### Films that contain oxygen: calculated electron affinity and band gap

The electron affinity and band gap given below for 9 films that contain oxygen come from calculations with PBEsol+D3 in GPAW 26.7.0. The crystal structures had been relaxed beforehand with PBE.

```
crystal	crystal structure	film	electron affinity (eV)	band gap (eV)
Li2O(110)	antifluorite	13.1 Å	1.39	3.5
LiAlO2(001)	P4_12_12	6.3 Å	2.54	3.8
SiO2(110)	C222_1	13.2 Å	4.53	1.6
SnSiO4(010)	Cmmm	6.5 Å	6.02	1.5
GeO2(001)	Pa-3	9.5 Å	5.61	2.0
LiBO2(110)	I-42d	8.9 Å	0.56	5.8
SiGeO4(001)	P2_1/c	4.7 Å	3.84	4.1
InCuO2(11-20)	R-3m	10.1 Å	4.50	0.2
Al2O3(0001)	R-3c	4.4 Å	2.20	3.4
```

Across the table, the band gap ranges from 0.2 eV for InCuO2(11-20) to 5.8 eV for LiBO2(110). As a rule, though not in every case, the crystals with a larger electron affinity are those with a smaller band gap. A counterexample is GeO2(001), whose electron affinity (5.61 eV) is larger than that of InCuO2(11-20) (4.50 eV) but whose band gap (2.0 eV) is larger than the value for InCuO2(11-20) (0.2 eV). The 3 crystals that contain lithium have a mean band gap of 4.4 eV, compared with 2.1 eV for the others.